For 7 crystals of space group R-3m we calculated the maximum atomic spin moments with AM05 in SIESTA, and the table collects the results. The crystal structures were relaxed beforehand with PBE, and these calculations start from those structures. Keep in mind that the mean atomic mass comes from the formula, not from the calculations.

| crystal | max. spin moment of an atom (μB) | mean atomic mass (u) |
|---|---|---|
| NiO | 1.3 | 37.3 |
| NbCrC2 | 1.6 | 42.2 |
| CoRh | 1.8 | 80.9 |
| Co7AgO8 | 2.4 | 40.5 |
| LiCo7O8 | 2.5 | 34.2 |
| ZrCr4N5 | 2.5 | 36.9 |
| FePd | 3.0 | 81.1 |

If you scan the maximum atomic spin moment column, the top value belongs to FePd with 3.0 μB and the bottom value to NiO with 1.3 μB. Sorting by mean atomic mass tells you little about the maximum atomic spin moment. The two don't follow each other in any obvious way in this set. NiO and ZrCr4N5 have nearly the same mean atomic mass, 37.3 u and 36.9 u, but their maximum atomic spin moment differs clearly: 1.3 μB against 2.5 μB.